**Table of change in volume per atom, substitution energy, distance to the site's neighbours and maximum gap near the Fermi level for lanthanum-doped crystals**

Values of change in volume per atom, substitution energy, distance to the site's neighbours and maximum gap near the Fermi level are given for 12 lanthanum-doped crystals. They were obtained from PBEsol calculations run in VASP 6.6.1.

| crystal | crystal structure | defect | change in volume (%) | substitution energy (eV) | mean distance to neighbours (Å) | max. gap near the Fermi level (eV) |
|---|---|---|---|---|---|---|
| HfO2 | P4_2/nmc | La-doped, +0.5% biaxial strain in the (001) plane, cell of 24 atoms | 2.8 | 3.3 | 2.37 | 4.625 |
| ZrO2 | P4_2/nmc | La-doped, cell of 24 atoms | 4.8 | 2.8 | 2.38 | 4.023 |
| Sr2ZrHfO6 | I4/m | La-doped, cell of 30 atoms | 0.0 | 0.7 | 2.68 | 3.923 |
| YAuO2 | P6_3/mmc | La-doped, cell of 32 atoms | 2.1 | 0.5 | 2.38 | 2.531 |
| MgZnO2 | Cm | La-doped, cell of 24 atoms | 6.6 | 0.4 | 2.25 | 1.480 |
| YTaO4 | P2/c | La-doped, cell of 24 atoms | 3.1 | 0.4 | 2.45 | 3.931 |
| MgZn3O4 | P3m1 | La-doped, cell of 32 atoms | 5.0 | 0.3 | 2.23 | 0.921 |
| GdBi2IO4 | P4/mmm | La-doped, cell of 32 atoms | 1.1 | 0.1 | 2.48 | 1.329 |
| Ba2CaWO6 | I4/m | La-doped, cell of 30 atoms | −1.1 | 0.0 | 2.90 | 2.983 |
| YSb | zinc blende | La-doped, cell of 32 atoms | 0.8 | −0.1 | 3.11 | 1.298 |
| Ba2ZrTiO6 | Fm-3m | La-doped, cell of 40 atoms | −0.6 | −0.4 | 2.79 | 2.564 |
| BaTiO3 | Amm2 | La-doped, cell of 30 atoms | −2.6 | −1.4 | 2.74 | 2.000 |

The distance to the site's neighbours is largest for La-doped YSb and smallest for La-doped MgZn3O4, at 3.11 Å and 2.23 Å respectively. The table shows a broad inverse relation between distance to the site's neighbours and change in volume per atom: a larger distance to the site's neighbours usually accompanies a smaller change in volume per atom. The trend does not hold for La-doped YSb relative to La-doped BaTiO3: distance to the site's neighbours 3.11 Å against 2.74 Å, change in volume per atom 0.8 % against −2.6 %. The crystal with the larger distance to the site's neighbours thus has the larger change in volume per atom. For the 3 members that contain barium, the mean distance to the site's neighbours is 2.81 Å. For all other members it is 2.48 Å.

The defect energies given are for neutral defects, with atoms exchanged with the pure elements.